## Crystals that contain oxygen: minimum optical phonon frequency and mean nearest-neighbour distance

For 10 crystals that contain oxygen I calculated the minimum optical phonon frequency and mean nearest-neighbour distance with PBE, using the unnamed plane-wave code. The results are in the table below. The mean atomic mass needs no calculation and follows directly from each formula.

| crystal | structure | min. optical phonon at Γ (cm⁻¹) | mean nearest-neighbour distance (Å) | mean atomic mass (u) |
|---|---|---|---|---|
| HfTa3O8 | P4/mmm | -176.27 | 2.1589 | 71 |
| BaSr2Hf3O9 | P-3m1 | -111.84 | 2.2466 | 66 |
| B3BiO6 | C2 | 109.56 | 1.4572 | 34 |
| LiBiO3 | R-3c | -154.63 | 1.9671 | 53 |
| Sc2O3 | C2/m | 99.23 | 2.0128 | 28 |
| BaNaLaTeO6 | F-43m | -208.30 | 2.1582 | 52 |
| SrRuO3 | I4/mcm | -111.05 | 2.1130 | 47 |
| Mg2SiSnO6 | R3 | 187.88 | 1.8972 | 29 |
| SrCaZr2O6 | Pmm2 | 77.38 | 2.1355 | 41 |
| LaAgPbTeO6 | F-43m | -249.09 | 2.1783 | 68 |

As a rule, the higher the mean atomic mass, the lower the minimum optical phonon frequency, although the trend is not strict. BaSr2Hf3O9 does not fit the trend. Compared with BaNaLaTeO6, its mean atomic mass is higher (66 u against 52 u), while its minimum optical phonon frequency is higher (-111.84 cm⁻¹ against -208.30 cm⁻¹). The highest minimum optical phonon frequency in the table belongs to Mg2SiSnO6 (187.88 cm⁻¹), the lowest to LaAgPbTeO6 (-249.09 cm⁻¹).

If you see a negative frequency in this table, read it as imaginary. It tells us that the structure is not stable in the form I computed. Calculations of this kind don't show whether all of these crystals can be made. Some of them exist only on paper.